### Computed band gap, ionisation energy and electron affinity for films with (11-20) faces that contain tellurium

Here we collect band gap, ionisation energy and electron affinity of 10 films with (11-20) faces that contain tellurium, each value calculated with LDA using CP2K. We take structures that were relaxed beforehand with r2SCAN, not with the method of these calculations.

| crystal | crystal structure | film | band gap (eV) | ionisation energy (eV) | electron affinity (eV) |
|---|---|---|---|---|---|
| CdHg2Te2Se(11-20) | P3m1 | 9.2 Å | 0.9 | 5.299 | 4.4 |
| CdPbTeSe(11-20) | R3m | 8.5 Å | 0.9 | 5.052 | 4.1 |
| Cd5Te4S(11-20) | R3m | 6.8 Å | 1.5 | 5.542 | 4.1 |
| CdPb4Te4S(11-20) | R3m | 4.4 Å | 1.1 | 5.068 | 4.0 |
| ZnCdHgTe3(11-20) | P3m1 | 6.7 Å | 1.3 | 5.318 | 4.0 |
| ZnHg4Te5(11-20) | R3m | 4.5 Å | 1.6 | 5.308 | 3.7 |
| MgHgTe2(11-20) | R3m | 4.6 Å | 2.0 | 5.697 | 3.6 |
| MgTe(11-20) | wurtzite | 6.8 Å | 2.6 | 6.063 | 3.5 |
| MgCdTe2(11-20) | P3m1 | 4.6 Å | 2.7 | 6.042 | 3.4 |
| MgZn2Te3(11-20) | P3m1 | 4.4 Å | 2.6 | 5.766 | 3.2 |

The ionisation energy spans from 5.052 eV for CdPbTeSe(11-20) to 6.063 eV for MgTe(11-20). The table shows the band gap mostly following the ionisation energy: higher ionisation energy, larger band gap. Compare CdHg2Te2Se(11-20) with CdPb4Te4S(11-20): the ionisation energy of CdHg2Te2Se(11-20) is higher (5.299 eV against 5.068 eV), and still its band gap is smaller, at 0.9 eV against 1.1 eV.